### Computed electron affinity, band gap and ionisation energy for single layers

Calculated electron affinity, band gap and ionisation energy (method PBE+D4, code VASP 6.6.1) are tabulated for 11 single layers. All calculations start from structures previously relaxed with PBE.

```
crystal    electron affinity (eV)  band gap (eV)  ionisation energy (eV)
Bi4Te3O3                      4.7          0.499                     5.2
Bi4Te3Se3                     4.8          0.860                     5.7
Bi4Te3S3                      4.9          0.918                     5.8
GaSe                          4.0          1.792                     5.8
Ga2SeS                        4.0          2.004                     6.0
GaS                           3.9          2.334                     6.3
MgCdI4                        4.1          2.304                     6.4
MgCd3I8                       4.0          2.403                     6.4
CdI2                          3.9          2.477                     6.4
Mg3CdI8                       4.0          2.437                     6.4
MgI2                          2.8          3.640                     6.5
```

Bi4Te3S3 has the largest electron affinity in the table (4.9 eV), and MgI2 has the smallest electron affinity (2.8 eV). Where the electron affinity is larger, the band gap is usually smaller. Compare Bi4Te3S3 and Bi4Te3O3: electron affinity 4.9 eV and 4.7 eV, band gap 0.918 eV and 0.499 eV. Despite the larger electron affinity, Bi4Te3S3 has the larger band gap.